### Computed Young's modulus and mean nearest-neighbour distance: crystals that contain hafnium

In the table, 13 crystals that contain hafnium are given with their Young's modulus and mean nearest-neighbour distance, which were obtained from PET-MAD-S 1.6 calculations in UPET. No calculation is needed for the mean atomic mass, which is given by the formula.

```
crystal        structure  mean atomic mass (u)  Young's modulus (GPa)  mean nearest-neighbour distance (Å)
YHfRu2            P4/mmm                   117                    158                               2.8390
Hf7Nb2             P-6m2                   159                    138                               2.8983
Hf2NbC2N            I4mm                    81                    401                               2.2501
ZrHf3SiCN2            P1                    87                    250                               2.1965
HfTiSi          P6_3/mmc                    85                    180                               2.6826
HfZn3AlGa2          C2/c                    77                    121                               2.7563
HfSiGePbO8           P-1                    51                    280                               1.8675
HfRuTe      half-Heusler                   136                    139                               2.7145
HfTiN2            P4/mmm                    64                    351                               2.2038
HfSi3Ge2N8            Cm                    37                    433                               1.8674
HfTa2C3             Cmcm                    96                    371                               2.2362
HfTi2Nb2N5          R-3m                    53                    317                               2.1625
ScHfVW2Mo             Cm                   123                    187                               2.7979
```

A tendency can be seen for the mean nearest-neighbour distance to be smaller in crystals whose Young's modulus is higher. This does not hold for every pair. Hf2NbC2N has a higher Young's modulus than HfSiGePbO8 (401 GPa against 280 GPa), but a larger mean nearest-neighbour distance (2.2501 Å against 1.8675 Å). The tendency is also broken by YHfRu2 and HfZn3AlGa2. With 158 GPa, the Young's modulus of YHfRu2 is higher than the 121 GPa of HfZn3AlGa2, whereas its mean nearest-neighbour distance of 2.8390 Å is larger than the 2.7563 Å of HfZn3AlGa2. Among the listed crystals, the Young's modulus is highest for HfSi3Ge2N8, at 433 GPa, and lowest for HfZn3AlGa2, at 121 GPa.